**Surface energy, mean nearest-neighbour distance and density of states near the Fermi level of films with (100) faces**

We calculated the surface energy, mean nearest-neighbour distance and density of states near the Fermi level of 6 films with (100) faces at the r2SCAN level with VASP. The values are listed in the table below.

| crystal | crystal structure | film | surface energy (J/m²) | mean nearest-neighbour distance (Å) | DOS within 0.2 eV of the Fermi level (states/eV per atom) |
|---|---|---|---|---|---|
| IrRuO4(100) | P-42_1m | 4.5 Å | 2.0 | 1.909 | 0.8 |
| NiSi(100) | Pmmn | 4.4 Å | 1.6 | 2.299 | 0.3 |
| ZnAl4Ni(100) | I422 | 12.1 Å | 1.2 | 2.435 | 0.4 |
| Ti2SiGe(100) | Pmn2_1 | 3.7 Å | 1.8 | 2.524 | 0.7 |
| SrPd2As2(100) | I4/mmm | 6.5 Å | 0.9 | 2.624 | 0.4 |
| RhW(100) | Pmma | 6.6 Å | 2.7 | 2.655 | 0.9 |

As a rule, though not in every case, the surface energy is higher for crystals whose density of states near the Fermi level is higher. The trend does not hold for SrPd2As2(100) and NiSi(100). The density of states near the Fermi level is higher for SrPd2As2(100) (0.4 states/eV per atom) than for NiSi(100) (0.3 states/eV per atom), but the surface energy of SrPd2As2(100), 0.9 J/m², is lower than the 1.6 J/m² of NiSi(100). Across the table, the density of states near the Fermi level is highest for RhW(100) (0.9 states/eV per atom) and lowest for NiSi(100) (0.3 states/eV per atom).